The table below lists lattice parameter a and formation energy for 10 crystals of space group P-6m2 that contain nitrogen, calculated with PBEsol in ABINIT 10.8.3.

| crystal | a (Å) | formation energy (eV/atom) |
|---|---|---|
| Zr3HfN4 | 3.15 | -1.9256 |
| ZrHfN2 | 3.14 | -1.9230 |
| Zr2HfTaN4 | 3.09 | -1.7594 |
| ZrNbN2 | 3.04 | -1.6179 |
| HfNbN2 | 3.02 | -1.6041 |
| TiNbN2 | 2.91 | -1.5053 |
| Nb3VN4 | 2.92 | -1.3059 |
| ScGaN2 | 3.54 | -1.0980 |
| Zr5C2N3 | 3.16 | -1.0326 |
| Nb5C2N3 | 2.97 | -0.9444 |

Among these crystals the lattice parameter a is largest for ScGaN2 (3.54 Å) and smallest for TiNbN2 (2.91 Å). Within this set, the formation energy gives no clear indication of the lattice parameter a.